Listed below are 11 point defects in crystals that contain zirconium with their change in volume per atom and distance to the site's neighbours, as obtained from PBE calculations in VASP.

```
crystal,crystal structure,defect,change in volume (%),mean distance to neighbours (Å)
ZrTiN2,R-3m,"F-doped, cell of 28 atoms",1.451,2.4100
Zr2CN,P4/mmm,"S-doped, cell of 32 atoms",2.828,2.5025
ZrPtSi,Pnma,12.5% Ti,-1.095,3.0380
ZrHfO4,Cmmm,25% Ga,-1.745,2.0515
Zr2TiN3,P2/m,"Hf-doped, cell of 24 atoms",-0.230,2.2635
ZrTiPb2O6,P4mm,8.33% P,10.159,2.5940
ZrHfAs2,P-6m2,"Sb-doped, cell of 32 atoms",1.165,2.9205
ZrAlNi,P-62m,16.7% Ga,-0.272,2.8471
ZrSiC2,P6_3mc,"La-doped, cell of 32 atoms",2.097,2.3616
Zr,hcp,6.25% Hf,-0.251,3.1993
ZrCoP2,P4/nmm,25% Hf,-0.488,2.8068
```

In this set, the distance to the site's neighbours shows no clear dependence on the change in volume per atom. The largest change in volume per atom in the table belongs to ZrTiPb2O6 with 8.33% P (10.159 %), the smallest change in volume per atom to ZrHfO4 with 25% Ga (-1.745 %). Splitting the table into the 3 crystals that contain titanium and the rest gives a mean change in volume per atom of 3.793 % for the first group and 0.280 % for the second.